For 9 crystals that contain copper, formation energy, minimum optical phonon frequency and maximum zone-centre phonon frequency without LO shift were calculated with r2SCAN using the unnamed code. The results are listed below.

| crystal | structure | formation energy (eV/atom) | min. optical phonon at Γ (cm⁻¹) | max. phonon at Γ, no LO shift (cm⁻¹) |
|---|---|---|---|---|
| CuMo | P4/mmm | 0.249 | 164 | 254.0 |
| CuSn4 | Ccce | 0.127 | 36 | 150.2 |
| In2Cu | CdI2 type | 0.086 | 58 | 174.2 |
| InCuAuSb | P3m1 | -0.131 | 78 | 199.9 |
| Cu2GeSe3 | Imm2 | -0.294 | 53 | 269.7 |
| NiCuPd4Sn2 | Pmmm | -0.342 | 84 | 216.2 |
| Al5CuRuW | P4/mmm | -0.347 | 115 | 395.0 |
| Al5CuSe8 | F-43m | -0.907 | 88 | 391.2 |
| CaCuAs | P6_3/mmc | -0.951 | 82 | 249.7 |

Minimum optical phonon frequency is highest for CuMo (164 cm⁻¹) and lowest for CuSn4 (36 cm⁻¹). The table shows a tendency for maximum zone-centre phonon frequency without LO shift to be higher where minimum optical phonon frequency is higher. The tendency does not hold for NiCuPd4Sn2 and Cu2GeSe3. With minimum optical phonon frequency values of 84 cm⁻¹ and 53 cm⁻¹, the maximum zone-centre phonon frequency without LO shift of NiCuPd4Sn2 is lower: 216.2 cm⁻¹ against 269.7 cm⁻¹.